The table lists effective electron mass, lattice parameter a and density for 10 crystals of space group F-43m that contain oxygen, calculated with PBE in CP2K 2026.2.

| crystal | electron mass (mₑ) | a (Å) | density (g/cm³) |
|---|---|---|---|
| CaLaTiAlO6 | 1.04 | 7.691 | 5.107 |
| BaSrHfTiO6 | 0.66 | 8.154 | 6.705 |
| HfMoPbO6 | 0.48 | 8.010 | 7.465 |
| SnSiO4 | 0.45 | 8.187 | 2.551 |
| CaTaSbO6 | 0.36 | 7.924 | 5.858 |
| BaSrZrPbO6 | 0.35 | 8.552 | 6.577 |
| BaSrHfSnO6 | 0.35 | 8.333 | 7.095 |
| MgZnAl4O8 | 0.35 | 8.189 | 3.938 |
| SrTaSbO6 | 0.35 | 7.976 | 6.366 |
| ZnTeO4 | 0.23 | 8.746 | 2.551 |

Separating the 3 crystals that contain hafnium from the others gives mean densities of 7.088 g/cm³ and 4.707 g/cm³, respectively. Within this set, density does not follow effective electron mass in any clear way. The densities here come from PBE, which usually gives slightly larger volumes than measured and therefore slightly lower densities.